For 10 films with (100) faces, surface energy and mean nearest-neighbour distance were calculated with SevenNet-0+D3(BJ) in SevenNet and are tabulated below.

```
crystal          crystal structure    film  surface energy (J/m²)  mean nearest-neighbour distance (Å)
GeSnO4(100)                P-42_1m   9.2 Å                    1.2                               1.9111
NbPO5(100)                  P4/nmm  12.9 Å                    1.3                               1.6134
SrSnN2(100)                 P4/nmm   4.0 Å                    0.9                               2.1540
SiGeO4(100)                     C2   4.2 Å                    0.6                               1.6607
TiO2(100)                     C2/m  17.6 Å                    1.0                               1.8556
Sc4AlN5(100)                  C2/m   9.1 Å                    3.6                               2.0577
LaTeF(100)                  P4/nmm   8.5 Å                    0.8                               2.6261
SrTiO3(100)                 I4/mcm   8.3 Å                    1.4                               2.0115
SiO2(100)                 P4_12_12   7.6 Å                    0.8                               1.6261
ZnHg2Te2Se(100)              I-4m2   9.0 Å                    0.3                               2.6191
```

The mean nearest-neighbour distance is largest for LaTeF(100), at 2.6261 Å, and smallest for NbPO5(100), at 1.6134 Å. Sorting by surface energy reveals no consistent pattern in the mean nearest-neighbour distance.